## Crystals that contain cobalt: Debye temperature, formation energy and density

This table contains calculated Debye temperature, formation energy and density for 11 crystals that contain cobalt. Method: PET-OMat-S. Program: UPET 0.3.1.

<table>
<tr><th>crystal</th><th>structure</th><th>elastic Debye temperature (K)</th><th>formation energy (eV/atom)</th><th>density (g/cm³)</th></tr>
<tr><td>ScHfCo2</td><td>Pm-3m</td><td>341.75</td><td>−0.4088</td><td>9.10</td></tr>
<tr><td>MnCoPt2B2</td><td>Cm</td><td>274.82</td><td>−0.1416</td><td>13.18</td></tr>
<tr><td>CoCu</td><td>Cm</td><td>406.24</td><td>0.1243</td><td>8.96</td></tr>
<tr><td>MnFeCo</td><td>Cmme</td><td>453.03</td><td>0.0557</td><td>8.23</td></tr>
<tr><td>NbCo2Ag</td><td>Pm-3m</td><td>319.55</td><td>0.1328</td><td>9.29</td></tr>
<tr><td>Al6CoCu2</td><td>P-3m1</td><td>415.82</td><td>−0.2348</td><td>4.07</td></tr>
<tr><td>YCoIrSi2</td><td>I-4m2</td><td>444.36</td><td>−0.9611</td><td>8.37</td></tr>
<tr><td>MnAlCo2</td><td>P4_2/mmc</td><td>535.04</td><td>−0.3420</td><td>7.19</td></tr>
<tr><td>CoAu</td><td>P4/mmm</td><td>247.80</td><td>0.2545</td><td>14.58</td></tr>
<tr><td>HfCoIrSi2</td><td>Cmme</td><td>390.05</td><td>−0.7990</td><td>11.10</td></tr>
<tr><td>VGaCo2</td><td>Pm-3m</td><td>476.84</td><td>−0.2558</td><td>8.17</td></tr>
</table>

Across the table, the Debye temperature ranges from 247.80 K for CoAu to 535.04 K for MnAlCo2. A higher Debye temperature mostly goes with a lower density in this set. Against the trend, MnFeCo, although its Debye temperature (453.03 K) is higher than that of Al6CoCu2 (415.82 K), has a density of 8.23 g/cm³, which is higher than the 4.07 g/cm³ of Al6CoCu2.